## Computed volume per atom and density of crystals of space group P4_2/mmc

The values in this table are volume per atom and density for 7 crystals of space group P4_2/mmc, calculated in MACE 0.3.16 at the MACE-MPA-0 level. The mean atomic mass is listed for reference. It is fixed by the formula rather than computed.

```
crystal    volume per atom (Å³)  mean atomic mass (u)  density (g/cm³)
PtS                        19.1                113.57              9.9
TlAuPd2                    17.9                153.55             14.2
W3Mo                       16.2                161.87             16.6
HfCoNiSi2                  13.6                 70.46              8.6
GeH                        12.1                 36.82              5.0
ZnO                        12.3                 40.69              5.5
AlCoGe                     14.8                 52.85              5.9
```

PtS has the largest volume per atom, at 19.1 Å³, while GeH has the smallest, at 12.1 Å³. The density and the volume per atom broadly move together here. A higher density usually means a larger volume per atom, though not in every case. W3Mo and PtS are a case where the trend breaks. Although W3Mo has the higher density, at 16.6 g/cm³ versus 9.9 g/cm³, its volume per atom is smaller, at 16.2 Å³ versus 19.1 Å³. Density is the mean atomic mass divided by the volume per atom. With the mass in u and the volume in Å³, multiply by 1.6605 to get g/cm³.